Below are maximum atomic spin moment, maximum gap near the Fermi level and substitution energy of 9 point defects in crystals that contain silicon. All values come from PBE calculations in GPAW 26.7.0.

| crystal | crystal structure | defect | max. spin moment of an atom (μB) | max. gap near the Fermi level (eV) | substitution energy (eV) |
|---|---|---|---|---|---|
| Si | I-43m | Al-doped, cell of 46 atoms | 0.050 | 1.142 | 1.396 |
| ZrHfSi2O8 | I-4 | P-doped, cell of 24 atoms | 0.253 | 1.314 | 7.842 |
| Li4SiGeS6 | Cm | Mg-doped, cell of 36 atoms | 0.154 | 1.581 | 0.484 |
| SnSiO4 | P2 | Sb-doped, cell of 36 atoms | 0.179 | 1.615 | 1.383 |
| BaSiN2 | Cmce | S-doped, cell of 32 atoms | 0.035 | 2.652 | 2.164 |
| ZnSiN2 | Pna2_1 | B-doped, cell of 32 atoms | 0.057 | 3.065 | 3.035 |
| SiS2 | – | In-doped, sheet, cell of 24 atoms | 0.160 | 3.115 | 1.874 |
| SiGeN2O | P2_1 | In-doped, cell of 30 atoms | 0.092 | 3.217 | 2.646 |
| SiO2 | P3_121 | Al-doped, cell of 27 atoms | 0.118 | 5.337 | 2.213 |

P-doped ZrHfSi2O8 has the largest maximum atomic spin moment in the table, 0.253 μB. The smallest maximum atomic spin moment, 0.035 μB, belongs to S-doped BaSiN2. Across these crystals, the maximum gap near the Fermi level gives no clear indication of the maximum atomic spin moment. Of the crystals listed, 3 contain nitrogen. Their mean maximum atomic spin moment is 0.061 μB, compared with 0.152 μB for the others.

The defects carry no charge, and atoms added or removed are taken from or given to the pure elements.